Below, the density of states near the Fermi level and defect formation energy of 18 point defects in crystals that contain zirconium are shown. These values were obtained from PBEsol calculations in SIESTA.

```
crystal,crystal structure,defect,DOS within 0.4 eV of the Fermi level (states/eV per atom),defect formation energy (eV)
ZrHf4C5,R-3m,"Hf vacancy (site 1 of 2), cell of 29 atoms",0.32,10.0
Zr4Pd2O,Fd-3m,"O vacancy, cell of 27 atoms",1.05,6.3
Zr3CN2,P-3m1,"Zr vacancy (next to 3 C and 3 N), cell of 23 atoms",0.18,6.0
ZrTe,WC type,"Te interstitial, cell of 37 atoms",0.32,5.5
ZrCuSi2,P4/nmm,"Zr vacancy, cell of 31 atoms",0.38,5.0
Zr2Hf2N3,R3m,"Zr vacancy (site 2 of 2), cell of 27 atoms",0.45,4.2
Zr3Hf2TiN6,P3m1,"Ti vacancy, cell of 47 atoms",0.29,3.7
ZrAl3,I4/mmm,"Zr vacancy, cell of 31 atoms",0.31,3.0
Zr2Hf2C3N,R3m,"C-on-N antisite, cell of 32 atoms",0.16,2.4
ZrHfAl4C5,R3m,"C vacancy (site 3 of 5), cell of 32 atoms",0.18,1.5
ZrHfC2,Pmmn,"C vacancy (next to 4 Hf and 2 Zr), cell of 31 atoms",0.20,1.4
ZrTi3Si8,Amm2,"Si vacancy (next to 2 Si, 4 Ti and 2 Zr), cell of 35 atoms",0.31,1.4
CaZrPt6B,P4mm,"B vacancy, cell of 35 atoms",0.30,1.3
ZrTiN2,R-3m,"Ti-on-Zr antisite, cell of 28 atoms",0.40,0.0
Zr3Hf,P-6m2,"Zr-on-Hf antisite, cell of 36 atoms",1.03,0.0
Zr2HfN3,Cmcm,"Zr-on-Hf antisite, cell of 24 atoms",0.31,-0.1
ZrN,rock salt,"O interstitial, cell of 33 atoms",0.32,-0.1
Zr5HfN6,P2/m,"O interstitial, cell of 25 atoms",0.28,-0.2
```

- No clear tendency links the density of states near the Fermi level to the defect formation energy in these data.
- Of all entries, the defect formation energy of the Hf vacancy in ZrHf4C5 is highest (10.0 eV). That of the O interstitial in Zr5HfN6 is lowest (-0.2 eV).
- A close pair in density of states near the Fermi level is formed by the O vacancy in Zr4Pd2O and the Zr-on-Hf antisite in Zr3Hf, with 1.05 states/eV per atom and 1.03 states/eV per atom. In defect formation energy they are clearly apart: 6.3 eV and 0.0 eV.

The defects carry no charge. Energies are stated for exchange of atoms with the pure elements.